Density, volume per atom and density of states near the Fermi level of crystals of space group P6_3/mmc

For 15 crystals of space group P6_3/mmc, we calculated the density, volume per atom and density of states near the Fermi level with revTPSS, running VASP 6.6.1. Here is what came out. The mean atomic mass needs no calculation, since the formula fixes it.

```
crystal,density (g/cm³),volume per atom (Å³),DOS within 0.2 eV of the Fermi level (states/eV per atom),mean atomic mass (u)
Ni2Si,7.6,10.562,0.551,48.49
Cr2AlC,5.5,10.839,0.786,35.75
Ni2Ge,9.4,11.162,0.580,63.34
Ti2CS,4.7,12.370,0.255,34.95
Ni3Sn,9.9,12.392,0.589,73.70
Mo2AlC,7.3,13.126,0.496,57.72
Ni2Sn,9.7,13.411,0.600,78.70
Ta2GaC,13.1,14.008,0.367,110.91
Nb2GaC,7.7,14.377,0.422,66.89
Pt3Sn,18.1,16.122,0.547,175.99
Ag,10.7,16.675,0.269,107.87
Zr2AlC,5.3,17.198,0.326,55.36
Mg,1.8,22.704,0.431,24.30
Ca,1.6,41.934,1.290,40.08
Ba,3.6,62.548,1.757,137.33
```

At the top end of the density column is Pt3Sn (18.1 g/cm³), and at the bottom end is Ca (1.6 g/cm³). On the whole, the density follows the mean atomic mass upward, although some crystals may not fit the trend. Compare Ba with Ni2Ge. The mean atomic mass is higher for Ba (137.33 u against 63.34 u), but the density of Ba is lower (3.6 g/cm³ against 9.4 g/cm³). Why is Ba less dense than Ni2Ge when its atoms are heavier? They are spread out more, at 62.548 Å³ per atom compared with 11.162 Å³. Density is mean atomic mass over volume per atom, so the larger volume settles it. Here is the density along one group: Ni2Si 7.6 g/cm³, Ni2Ge 9.4 g/cm³, Ni2Sn 9.7 g/cm³. It increases at every step.